For 12 films that contain hafnium, the table lists mean nearest-neighbour distance and ionisation energy as calculated at the PBE level in GPAW.

| crystal | crystal structure | film | mean nearest-neighbour distance (Å) | ionisation energy (eV) |
|---|---|---|---|---|
| HfC(110) | zinc blende | 3.6 Å | 2.072 | 3.75 |
| HfSiC2(11-20) | P3m1 | 6.6 Å | 1.944 | 3.82 |
| HfTi2Si3C6(010) | Cm | 4.8 Å | 1.900 | 4.19 |
| HfGeTe4(110) | Cmc2_1 | 3.8 Å | 2.695 | 5.03 |
| Sr2ZrHfO6(001) | P2_1/c | 11.7 Å | 2.122 | 5.75 |
| HfO2(100) | P4_2/nmc | 7.2 Å | 2.029 | 5.83 |
| HfSiO4(110) | F-43m | 8.8 Å | 1.686 | 5.89 |
| HfTiS4(010) | Pc | 12.4 Å | 2.400 | 6.19 |
| ZrHfO4(010) | P2_1/m | 3.6 Å | 1.995 | 6.23 |
| HfSnO4(010) | Cmmm | 10.3 Å | 2.040 | 6.95 |
| ZrHfSO3(010) | – | 10 Å, S at the surface | 2.182 | 6.99 |
| HfGeO4(001) | I4_1/a | 7.9 Å | 1.858 | 7.52 |

The ionisation energy and the mean nearest-neighbour distance do not follow each other in any clear way here. The 3 crystals that contain carbon have a mean ionisation energy of 3.92 eV, against 6.26 eV for the others.